## Calculated minimum direct gaps of crystals that contain tin

For this exercise we took 11 crystals that contain tin and calculated their minimum direct gaps with LDA (VWN), using FLEUR MaX-R8.1. The results are in the table. Before these calculations, the crystal structures had been relaxed with r2SCAN. The mean atomic mass depended only on the formula, so it was not part of the calculated results.

```
crystal                   mean atomic mass (u)  minimum direct gap (eV)
Sr2ZrSnO6 (Fm-3m)                           48                      4.1
ZnIn2SnO6 (R3)                              51                      1.3
Sr2SnO4 (I4/mmm)                            51                      3.1
Hf3SnO8 (Cmmm)                              65                      1.9
ZrSnPb2O6 (Fm-3m)                           72                      2.5
SiSn (zinc blende)                          73                      0.4
Ge2Sn2Te3Se (Cm)                           106                      0.5
Ge3SnTe4 (C2/m)                            106                      0.4
KSnI3 (cubic perovskite)                   108                      0.3
SnPb2Te2Se (P-3m1)                         145                      0.3
Lu2SnTe (I-42d)                            149                      0.3
```

Two crystals with nearly equal mean atomic mass were ZrSnPb2O6 and SiSn (72 u and 73 u). Even so, the minimum direct gap of ZrSnPb2O6 was 2.5 eV and that of SiSn was 0.4 eV. As a rule, a higher mean atomic mass went along with a smaller minimum direct gap in this table. The rule was a tendency, and it had exceptions. Not all crystals followed this. Compared with ZnIn2SnO6, ZrSnPb2O6 had a higher mean atomic mass, 72 u against 51 u, and still a larger minimum direct gap, 2.5 eV against 1.3 eV. It was also useful to average by group. For the 5 crystals that contain oxygen, the mean minimum direct gap came to 2.6 eV, compared with 0.4 eV for the remaining crystals.